The table lists the minimum direct gaps of 12 crystals of two elements, calculated with PBE0 in VASP 6.6.1. The crystal structures were relaxed beforehand with PBE+D3(BJ). The mean atomic mass is not a calculated result but follows from the formula.

<table>
<tr><th>crystal</th><th>mean atomic mass (u)</th><th>minimum direct gap (eV)</th></tr>
<tr><td>ZnCl2 (P4_2/nmc)</td><td>45.43</td><td>6.09</td></tr>
<tr><td>V2O5 (Pmmn)</td><td>25.98</td><td>4.40</td></tr>
<tr><td>V2O5 (P-1)</td><td>25.98</td><td>4.19</td></tr>
<tr><td>HgF2 (rutile)</td><td>79.53</td><td>3.82</td></tr>
<tr><td>SiSe2 (Ibam)</td><td>62.01</td><td>3.49</td></tr>
<tr><td>ZnO (wurtzite)</td><td>40.69</td><td>3.15</td></tr>
<tr><td>ZnO (zinc blende)</td><td>40.69</td><td>3.03</td></tr>
<tr><td>WS2 (P6_3/mmc)</td><td>82.65</td><td>3.01</td></tr>
<tr><td>WSe2 (P6_3/mmc)</td><td>113.93</td><td>2.73</td></tr>
<tr><td>SnI4 (P2/c)</td><td>125.26</td><td>1.83</td></tr>
<tr><td>Bi2S3 (R-3m)</td><td>102.83</td><td>1.72</td></tr>
<tr><td>Bi2Te3 (R-3m)</td><td>160.15</td><td>1.06</td></tr>
</table>

- ZnCl2 has the largest minimum direct gap, 6.09 eV, while Bi2Te3 has the smallest, 1.06 eV.
- Crystals with a higher mean atomic mass mostly have a smaller minimum direct gap.
- Compare HgF2 with ZnO (zinc blende): the mean atomic mass is 79.53 u against 40.69 u, while the minimum direct gap is 3.82 eV against 3.03 eV, so HgF2 has the larger minimum direct gap despite the higher mean atomic mass.
- The comparison of ZnCl2 with V2O5 (P-1) gives one more exception. Although ZnCl2 has the higher mean atomic mass (45.43 u against 25.98 u), its minimum direct gap is larger than that of V2O5 (P-1) (6.09 eV against 4.19 eV).
- A mean minimum direct gap of 4.09 eV holds for the 3 crystals that contain zinc. The remaining ones average 2.92 eV.